For 6 crystals that contain sulfur, the table gives the minimum direct gap and effective hole mass. These are calculated values, obtained with LDA in VASP. Structures were relaxed with PBE first, and the properties were then calculated on those fixed structures with a different method. The mean atomic mass is not a calculated result. It follows directly from the chemical formula.

```
crystal    structure  mean atomic mass (u)  minimum direct gap (eV)  hole mass (mₑ)
Na2SO           P31m                  23.5                     1.36            2.68
Na5LiS6         Amm2                  26.2                     1.50            0.97
Zn2CdSe2S         Cm                  72.2                     0.74            0.20
Ga4Te2SeS         Pm                  80.6                     1.08            0.79
ZnPbSeS          R3m                  95.9                     1.31            1.20
In4Te2SeS         Pm                 103.2                     1.00            0.96
```

Crystals with a larger effective hole mass tend to have a larger minimum direct gap as well, though the trend has exceptions. The trend does not hold for Na2SO compared with Na5LiS6. Although Na2SO has the larger effective hole mass, 2.68 mₑ against 0.97 mₑ, its minimum direct gap of 1.36 eV is smaller than the 1.50 eV of Na5LiS6. The largest effective hole mass in the table belongs to Na2SO, at 2.68 mₑ. At the other end, Zn2CdSe2S has the smallest effective hole mass, at 0.20 mₑ. Na5LiS6 and In4Te2SeS are almost equal in effective hole mass, at 0.97 mₑ and 0.96 mₑ. In minimum direct gap they are clearly apart, at 1.50 eV and 1.00 eV.